# Volume per atom and band gap of crystals of space group Cm from calculation

Calculations with r2SCAN in VASP 6.6.1 provided the volume per atom and band gap of the 15 crystals of space group Cm listed here.

| crystal | volume per atom (Å³) | band gap (eV) |
|---|---|---|
| Ta4NbMoC6 | 11.06 | 0.000 |
| Sc3AlIn2N6 | 11.37 | 1.800 |
| Al3GaPN3 | 12.67 | 0.753 |
| ZrHfC2 | 12.76 | 0.000 |
| Nb3WC2 | 13.63 | 0.000 |
| ZrHfSN2 | 14.13 | 1.283 |
| ZrHf2Pb3O9 | 14.40 | 3.508 |
| ScGaIn4N6 | 14.67 | 1.255 |
| Si3Ge4C | 18.67 | 0.000 |
| Mg2ZnCdSe2S2 | 19.38 | 1.077 |
| K3NaAg8S6 | 22.31 | 0.345 |
| Ga2InAsP2 | 22.77 | 1.300 |
| Ge3Sn2Se4S | 24.95 | 0.183 |
| Al2In3As5 | 26.04 | 0.934 |
| Al3Sb2P | 26.16 | 1.011 |

The band gap hardly distinguishes ZrHfSN2 from Ga2InAsP2, at 1.283 eV and 1.300 eV. The volume per atom, at 14.13 Å³ and 22.77 Å³, does. Within this set, knowing the band gap of a crystal says little about its volume per atom. Averaged over the 4 crystals that contain carbon, the band gap is 0.000 eV, compared with 1.223 eV for the rest. Some of these crystals exist only on paper, and calculations of this kind do not show which of them can be made.